## Computed electron affinity, ionisation energy and band gap across films that contain oxygen

For 12 films that contain oxygen, the electron affinity, ionisation energy and band gap were calculated with HSEsol using VASP, and the table gives the results. Structures come from a prior relaxation with PBEsol.

| crystal | crystal structure | film | electron affinity (eV) | ionisation energy (eV) | band gap (eV) |
|---|---|---|---|---|---|
| CdO(11-20) | wurtzite | 3.6 Å | 4.481 | 7.012 | 2.53 |
| TiO2(100) | P4_2/mnm | 4.6 Å | 4.274 | 9.168 | 4.89 |
| Mg4Sb2O(001) | I4/mmm | 14.4 Å | 4.252 | 4.614 | 0.36 |
| Cu2O(111) | Pn-3m | 4.9 Å | 4.066 | 6.111 | 2.04 |
| MgZn3O4(11-20) | R3m | 6.5 Å | 3.710 | 6.985 | 3.27 |
| TaInO4(001) | P2/c | 10.3 Å | 3.625 | 7.935 | 4.31 |
| Y6Sc3Al3S4O14(11-20) | – | 8 Å, S at the surface | 3.537 | 7.972 | 4.43 |
| YCuSO(11-20) | R3m | 9.5 Å | 2.185 | 4.885 | 2.70 |
| BaZnSO(100) | Cmcm | 5.9 Å | 2.180 | 5.403 | 3.22 |
| Lu2O3(10-11) | P-3m1 | 8.1 Å | 1.829 | 6.652 | 4.82 |
| MgGeO3(0001) | R-3 | 18.3 Å | 1.618 | 7.150 | 5.53 |
| Al2O3(0001) | R-3c | 8.7 Å | 1.504 | 7.994 | 6.49 |

Al2O3(0001) has the largest band gap, 6.49 eV, while Mg4Sb2O(001) has the smallest, 0.36 eV. The ionisation energy and the band gap mostly rise together across the table. Compare CdO(11-20) with BaZnSO(100): the ionisation energy is 7.012 eV against 5.403 eV, while the band gap is 2.53 eV against 3.22 eV, so CdO(11-20) has the smaller band gap despite the higher ionisation energy. The comparison of Cu2O(111) with YCuSO(11-20) gives one more exception. Although Cu2O(111) has the higher ionisation energy (6.111 eV against 4.885 eV), its band gap is smaller than that of YCuSO(11-20) (2.04 eV against 2.70 eV).